Computed effective electron mass, density, minimum optical phonon frequency and minimum direct gap of selected crystals that contain tin

The table lists the effective electron mass, density, minimum optical phonon frequency and minimum direct gap of 6 crystals that contain tin, calculated with r2SCAN+D3(BJ) in VASP.

\begin{tabular}{lrrrrr}
\hline
crystal & structure & electron mass (mₑ) & density (g/cm³) & min. optical phonon at Γ (cm⁻¹) & minimum direct gap (eV) \\
\hline
SnO2 & CdI2 type & 0.293 & 6.3 & 422 & 2.59 \\
SnS2 & P6\_3mc & 0.400 & 4.4 & 26 & 1.88 \\
SnSeS & P6\_3mc & 0.351 & 5.2 & 23 & 1.38 \\
CdSnO2 & P4mm & 0.343 & 6.5 & 116 & 1.23 \\
Sn4TeS7 & P3m1 & 0.442 & 4.8 & 69 & 1.13 \\
GeSn2Se6 & P-31m & 0.332 & 5.7 & 56 & 1.03 \\
\hline
\end{tabular}

The minimum optical phonon frequency of SnO2, 422 cm⁻¹, is the maximum of the set. The minimum, 23 cm⁻¹, belongs to SnSeS. The data show a general trend of density rising with minimum optical phonon frequency. For SnO2 and CdSnO2 the trend does not hold: SnO2 has the higher minimum optical phonon frequency (422 cm⁻¹, 116 cm⁻¹ for CdSnO2), and its density of 6.3 g/cm³ is lower than the 6.5 g/cm³ of CdSnO2. Crystals that contain sulfur (3 in total) show a mean minimum optical phonon frequency of 39 cm⁻¹, compared with 198 cm⁻¹ for the others.